**Crystals that contain phosphorus: band gap and maximum atomic spin moment**

We calculated the band gap and maximum atomic spin moment of 17 crystals that contain phosphorus with r2SCAN+rVV10, using VASP, and collected the results in the table. Before these calculations, the structures had been relaxed with a different method, rev-vdW-DF2. You can get the mean atomic mass from the formula alone, without any calculation of the crystal.

| crystal | structure | band gap (eV) | max. spin moment of an atom (μB) | mean atomic mass (u) |
|---|---|---|---|---|
| Mn2As3P2Cl3 | P31m | 0.00 | 4.22 | 50.3 |
| MnPS3 | C2/m | 1.71 | 4.35 | 36.4 |
| MnFeP2S6 | C2 | 0.00 | 4.31 | 36.5 |
| CrPS4 | C2/m | 1.13 | 2.97 | 35.2 |
| Mn2P2CO2 | C2/m | 0.00 | 3.69 | 30.8 |
| Co2PF | R3m | 0.00 | 2.07 | 42.0 |
| Mn2As3P2BrCl2 | Cm | 0.00 | 4.22 | 54.7 |
| MnZnPBr | R3m | 0.00 | 4.41 | 57.8 |
| CrPCl | P3m1 | 0.57 | 2.71 | 39.5 |
| MoPF | P-6m2 | 0.00 | 0.30 | 48.6 |
| Fe2PCl | P4mm | 0.00 | 2.59 | 44.5 |
| MnPTe3 | C2/m | 0.00 | 3.32 | 93.7 |
| NiGeP2Se6 | C2 | 0.47 | 1.32 | 66.7 |
| FePS3 | C2/m | 0.81 | 3.39 | 36.6 |
| VInP2Cl2 | Pm | 0.53 | 1.92 | 49.8 |
| Mn2P2Se3S3 | R3 | 1.44 | 4.35 | 50.5 |
| MnSnP2S6 | C2 | 1.43 | 4.37 | 42.8 |

- Start with the extremes: the maximum atomic spin moment is largest for MnZnPBr, at 4.41 μB, and smallest for MoPF, at 0.30 μB.
- Knowing the band gap of a crystal here tells you little about its maximum atomic spin moment.
- Mean maximum atomic spin moment: 4.14 μB for the 9 crystals that contain manganese, 2.16 μB for all others.